Point defects in crystals that contain magnesium: defect formation energy and maximum gap near the Fermi level

Each row is one of 18 point defects in crystals that contain magnesium. The columns give the defect formation energy and maximum gap near the Fermi level. These are calculated values, obtained with r2SCAN in VASP 6.6.1.

| crystal | crystal structure | defect | defect formation energy (eV) | max. gap near the Fermi level (eV) |
|---|---|---|---|---|
| MgMnCr4Se8 | F-43m | Se vacancy (next to 3 Cr and 1 Mn), cell of 27 atoms | 3.36 | 0.213 |
| MgZn2Cd3O6 | P3m1 | Zn-on-Cd antisite (site 3 of 3), cell of 48 atoms | -1.11 | 0.504 |
| MgPbTeSe | R3m | Mg interstitial, cell of 29 atoms | 1.68 | 0.691 |
| MgZn2Se3 | P3m1 | Mg interstitial, cell of 25 atoms | 1.87 | 0.878 |
| MgSc2S4 | spinel | Mg-on-S antisite, cell of 28 atoms | 4.99 | 0.954 |
| MgZnCd2O4 | Pm | Zn-on-Cd antisite (site 2 of 2), cell of 32 atoms | -0.83 | 1.043 |
| Mg3BN3 | P4/mmm | Mg vacancy (5-fold site), cell of 55 atoms | 3.28 | 1.095 |
| Mg2Pb2Se3S | Cm | Se-on-S antisite (next to 2 Mg and 4 Pb), cell of 32 atoms | 0.14 | 1.148 |
| MgRh2O4 | spinel | Mg vacancy, cell of 27 atoms | 5.75 | 1.154 |
| Mg3AlGaO6 | R3m | O vacancy (site 3 of 6), cell of 43 atoms | 6.41 | 2.075 |
| MgTiO3 | C2/m | O vacancy (5-fold site), cell of 29 atoms | 6.57 | 2.375 |
| MgZnO2 | Pmc2_1 | O vacancy (site 1 of 2), cell of 31 atoms | 5.26 | 2.644 |
| Mg5ZnO6 | C2/m | O vacancy (next to 4 Mg and 2 Zn), cell of 23 atoms | 6.18 | 2.722 |
| MgZnAl2Ga2O8 | Imm2 | O vacancy (next to 2 Al, 1 Ga and 1 Mg), cell of 27 atoms | 6.60 | 2.849 |
| MgGa2O4 | Imma | Ga-on-Mg antisite, cell of 28 atoms | 4.05 | 3.202 |
| Mg2Al3GaO8 | R-3m | Al vacancy, cell of 27 atoms | 12.56 | 4.032 |
| MgO | wurtzite | O interstitial, cell of 37 atoms | 7.29 | 4.078 |
| MgAl4CdO8 | F-43m | Mg-on-Al antisite, cell of 28 atoms | 3.37 | 4.273 |

The Mg-on-Al antisite in MgAl4CdO8 has the largest maximum gap near the Fermi level in the table, 4.273 eV. The Se vacancy in MgMnCr4Se8 has the smallest maximum gap near the Fermi level, 0.213 eV. As a rule of thumb, a higher defect formation energy comes with a larger maximum gap near the Fermi level in this table. Some crystals do not follow it. The trend does not hold for the O vacancy in MgTiO3 and the Mg-on-Al antisite in MgAl4CdO8. Defect formation energy: 6.57 eV for the O vacancy in MgTiO3, 3.37 eV for the Mg-on-Al antisite in MgAl4CdO8. Maximum gap near the Fermi level: 2.375 eV for the O vacancy in MgTiO3, 4.273 eV for the Mg-on-Al antisite in MgAl4CdO8. So the O vacancy in MgTiO3 has the higher defect formation energy, but its maximum gap near the Fermi level is smaller. 12 crystals in the table contain oxygen. Their mean maximum gap near the Fermi level is 2.579 eV, against 0.830 eV for the rest. The Se vacancy in MgMnCr4Se8 and the Mg-on-Al antisite in MgAl4CdO8 are close in defect formation energy, with 3.36 eV and 3.37 eV. Still, their values of maximum gap near the Fermi level are far apart, 0.213 eV and 4.273 eV.